Calculated mean nearest-neighbour distance, density and bulk modulus are given here for 8 crystals of three elements. The method is LDA, and the program is CP2K 2026.2.

| crystal | mean nearest-neighbour distance (Å) | density (g/cm³) | bulk modulus (GPa) |
|---|---|---|---|
| AlIn2N3 (Immm) | 2.155 | 7.5 | 207.86 |
| Si5GeC2 (P-42m) | 2.040 | 3.4 | 132.82 |
| ZrSiSe (P4/nmm) | 2.658 | 6.2 | 127.78 |
| Al2GaP3 (P3m1) | 2.346 | 3.0 | 89.24 |
| Ga3SbAs2 (P3m1) | 2.462 | 5.5 | 65.67 |
| CaH2O2 (P-3m1) | 1.250 | 2.5 | 50.72 |
| In5TlBi6 (P-4m2) | 3.085 | 9.7 | 43.11 |
| ScAgI4 (P2/m) | 2.863 | 5.6 | 18.97 |

At 9.7 g/cm³, In5TlBi6 has the highest density in the table. At the other end stands CaH2O2, with 2.5 g/cm³. Crystals with a larger mean nearest-neighbour distance mostly have a higher density as well. The rule has exceptions. The tendency fails for Ga3SbAs2 and AlIn2N3. The mean nearest-neighbour distance is 2.462 Å for Ga3SbAs2 and 2.155 Å for AlIn2N3. The density is 5.5 g/cm³ for Ga3SbAs2 and 7.5 g/cm³ for AlIn2N3, so that of Ga3SbAs2 is lower.

Measured volumes are usually a little larger than those from LDA. Densities from LDA are thus slightly high.